### Point defects in crystals that contain sulfur: calculated distance to the site's neighbours and maximum atomic spin moment

The distance to the site's neighbours and maximum atomic spin moment of 10 point defects in crystals that contain sulfur are tabulated below. I obtained them from calculations with PBE, carried out in VASP 6.6.1.

| crystal | crystal structure | defect | mean distance to neighbours (Å) | max. spin moment of an atom (μB) |
|---|---|---|---|---|
| AlInS3 | R32 | Zn-doped, cell of 30 atoms | 2.5888 | 0.079 |
| Bi4Te3S3 | – | As-doped, sheet, cell of 20 atoms | 2.8349 | 0.163 |
| ZnS | Cmc2_1 | 6.25% As, −1% biaxial strain in the (10-10) plane | 2.4234 | 0.212 |
| Cd4SeS3 | Amm2 | As-doped, cell of 32 atoms | 2.6237 | 0.216 |
| HfS2 | – | 7.14% Sb, sheet | 2.9921 | 0.223 |
| GaInS3 | Cm | 25% Cd | 2.6947 | 0.339 |
| SiS2 | I-42d | 6.25% As | 2.3765 | 0.362 |
| CeAsS | P4/nmm | 25% Se | 2.9242 | 0.658 |
| CuAsS | Pnma | Co-doped, cell of 24 atoms | 2.2491 | 1.475 |
| EuS | rock salt | 6.25% Sb | 3.0442 | 6.566 |

I find the largest maximum atomic spin moment for EuS with 6.25% Sb, 6.566 μB, and the smallest maximum atomic spin moment for Zn-doped AlInS3, 0.079 μB. Maximum atomic spin moment and distance to the site's neighbours do not appear to be related in any obvious way here.